**The maximum zone-centre phonon frequency without LO shift, band gap and minimum optical phonon frequency of crystals of space group P-6m2 that contain chlorine as calculated**

I used GPAW 26.7.0 with PBE to calculate the maximum zone-centre phonon frequency without LO shift, band gap and minimum optical phonon frequency of 8 crystals of space group P-6m2 that contain chlorine. The table collects the results.

| crystal | max. phonon at Γ, no LO shift (cm⁻¹) | band gap (eV) | min. optical phonon at Γ (cm⁻¹) |
|---|---|---|---|
| Na4NCl | 309 | 0.00 | -132.4 |
| KBa2PCl2 | 248 | 1.38 | 37.6 |
| RbBa2PCl2 | 241 | 1.30 | 31.7 |
| CsBa2PCl2 | 236 | 1.26 | 28.5 |
| Ag3BrCl2 | 190 | 0.71 | -38.7 |
| Tl3BrCl2 | 151 | 2.16 | 20.3 |
| Rb3BrCl2 | 150 | 4.23 | 37.7 |
| Cs3Br2Cl | 120 | 4.34 | 26.7 |

In this table the largest band gap belongs to Cs3Br2Cl, with 4.34 eV, and the smallest band gap to Na4NCl, with 0.00 eV. I find that a higher maximum zone-centre phonon frequency without LO shift usually goes with a smaller band gap here. The tendency does not hold for KBa2PCl2 and Ag3BrCl2. The maximum zone-centre phonon frequency without LO shift of KBa2PCl2 is higher (248 cm⁻¹ against 190 cm⁻¹), but its band gap (1.38 eV) is larger than that of Ag3BrCl2 (0.71 eV). For the crystals that contain bromine, 4 in all, the band gap averages 2.86 eV, while the others average 0.98 eV. The crystals Tl3BrCl2 and Rb3BrCl2 have nearly the same maximum zone-centre phonon frequency without LO shift (151 cm⁻¹ and 150 cm⁻¹), but their band gap differs clearly: 2.16 eV against 4.23 eV. One element changes down its group in KBa2PCl2 1.38 eV, RbBa2PCl2 1.30 eV, CsBa2PCl2 1.26 eV, and each time the band gap goes down. With PBE, calculated band gaps usually come out smaller than measured values. Where the table gives a phonon frequency below zero, the frequency is in fact imaginary. I take this to mean that the structure is not stable in this form.